# Computed values of formation energy, band gap and lattice parameter a for crystals with the zinc-blende structure that contain sulfur

The following table contains formation energy, band gap and lattice parameter a for 6 crystals with the zinc-blende structure that contain sulfur. The values were calculated with VASP 6.6.1 at the r2SCAN+rVV10 level. Mean atomic masses are obtained from the formulas alone and were not calculated.

| crystal | formation energy (eV/atom) | band gap (eV) | a (Å) | mean atomic mass (u) |
|---|---|---|---|---|
| HS | 0.8448 | 0.00 | 4.3820 | 16.5 |
| BeS | −1.2814 | 3.53 | 4.8633 | 20.5 |
| ZnS | −1.0151 | 2.72 | 5.3684 | 48.7 |
| CdS | −0.8105 | 1.50 | 5.8586 | 72.2 |
| HgS | −0.2258 | 0.00 | 5.9102 | 116.3 |
| GeS | 0.1285 | 0.00 | 6.0209 | 52.3 |

Where the formation energy is higher, the band gap is, as a rule, smaller. A steady fall of the band gap is observed down the group in the series ZnS 2.72 eV, CdS 1.50 eV, HgS 0.00 eV, in which only one element is changed.